**Crystals of space group P4/mmm: calculated elastic constant C13, elastic constant C12, density and elastic constant C44**

Listed below are 7 crystals of space group P4/mmm together with their elastic constant C13, elastic constant C12, density and elastic constant C44. These quantities were computed at the PBEsol level, and VASP 6.6.1 was used for all calculations.

```json
[
  {"crystal": "Al2Rh", "C13 (GPa)": 77.74, "C12 (GPa)": 42.91, "density (g/cm³)": 5.2, "C44 (GPa)": 60.52},
  {"crystal": "RbTlH2", "C13 (GPa)": 2.46, "C12 (GPa)": 6.55, "density (g/cm³)": 6.2, "C44 (GPa)": 5.04},
  {"crystal": "Co2NiAg", "C13 (GPa)": 146.47, "C12 (GPa)": 177.64, "density (g/cm³)": 9.9, "C44 (GPa)": 113.04},
  {"crystal": "TaPbNO2", "C13 (GPa)": 115.44, "C12 (GPa)": 114.12, "density (g/cm³)": 10.9, "C44 (GPa)": 95.56},
  {"crystal": "Zn2SeS", "C13 (GPa)": 61.73, "C12 (GPa)": 65.43, "density (g/cm³)": 5.9, "C44 (GPa)": 46.21},
  {"crystal": "Zr2CO", "C13 (GPa)": 87.95, "C12 (GPa)": 212.01, "density (g/cm³)": 7.2, "C44 (GPa)": 105.91},
  {"crystal": "AgAu", "C13 (GPa)": 130.69, "C12 (GPa)": 101.16, "density (g/cm³)": 15.1, "C44 (GPa)": 47.90}
]
```

Of all entries, AgAu shows the highest density (15.1 g/cm³) and Al2Rh the lowest (5.2 g/cm³). A tendency for the density to be higher in crystals whose elastic constant C13 is higher can be seen in the table. An exception is found for Al2Rh and RbTlH2. The elastic constant C13 of Al2Rh is higher (77.74 GPa against 2.46 GPa), yet its density is lower (5.2 g/cm³ against 6.2 g/cm³).